The table below lists the volume per atom, lattice parameter b and lattice parameter c of 6 crystals of space group Pmmn that contain arsenic, as calculated with PET-OMAD-S in UPET.

| crystal | volume per atom (Å³) | b (Å) | c (Å) |
|---|---|---|---|
| TaAsP | 15.27 | 8.1487 | 6.7941 |
| ScTaZnAs | 18.16 | 5.2516 | 7.9033 |
| ScTaAlAs | 18.76 | 5.2963 | 8.3020 |
| ScTaCdAs | 19.96 | 5.4135 | 8.4938 |
| ScTaInAs | 20.29 | 5.4842 | 8.5252 |
| MgScTaAs | 20.30 | 5.3054 | 8.9699 |

Among all entries, the lattice parameter c is largest for MgScTaAs, with 8.9699 Å, and smallest for TaAsP, with 6.7941 Å. The ranking by volume per atom coincides completely with the ranking by lattice parameter c.